## Crystals of two elements and their density, band gap, volume per atom and Young's modulus

The table below lists the density, band gap, volume per atom and Young's modulus of 11 crystals of two elements. All values were calculated with r2SCAN+D3(BJ) in the unnamed plane-wave code.

| crystal | structure | density (g/cm³) | band gap (eV) | volume per atom (Å³) | Young's modulus (GPa) |
|---|---|---|---|---|---|
| ZrTe2 | Pa-3 | 6.37 | 0.0 | 30.1 | 67.15 |
| TaAs | I4_1md | 12.43 | 0.0 | 17.1 | 281.71 |
| Te5Se | C2 | 5.99 | 0.5 | 33.1 | 34.86 |
| Bi2Se3 | R3m | 7.42 | 0.5 | 29.3 | 45.87 |
| Bi2Te3 | R3m | 7.52 | 0.6 | 35.4 | 39.51 |
| MoS2 | P6_3/mmc | 4.95 | 1.0 | 17.9 | 100.58 |
| CdTe | wurtzite | 5.75 | 1.3 | 34.6 | 36.34 |
| HgI2 | P4_2/nmc | 6.15 | 1.5 | 40.9 | 14.32 |
| SiS2 | CdI2 type | 2.82 | 1.7 | 18.1 | 81.99 |
| TiO2 | I4_1/amd | 3.91 | 2.5 | 11.3 | 169.42 |
| SiO2 | CdI2 type | 3.56 | 7.3 | 9.3 | 161.42 |

The table shows a tendency for the volume per atom to decrease as the Young's modulus increases. The tendency does not hold for TaAs and SiO2. Of the two, TaAs has the higher Young's modulus, at 281.71 GPa compared with 161.42 GPa. Its volume per atom, however, is larger: 17.1 Å³ compared with 9.3 Å³. The Young's modulus ranges from 14.32 GPa for HgI2 to 281.71 GPa for TaAs.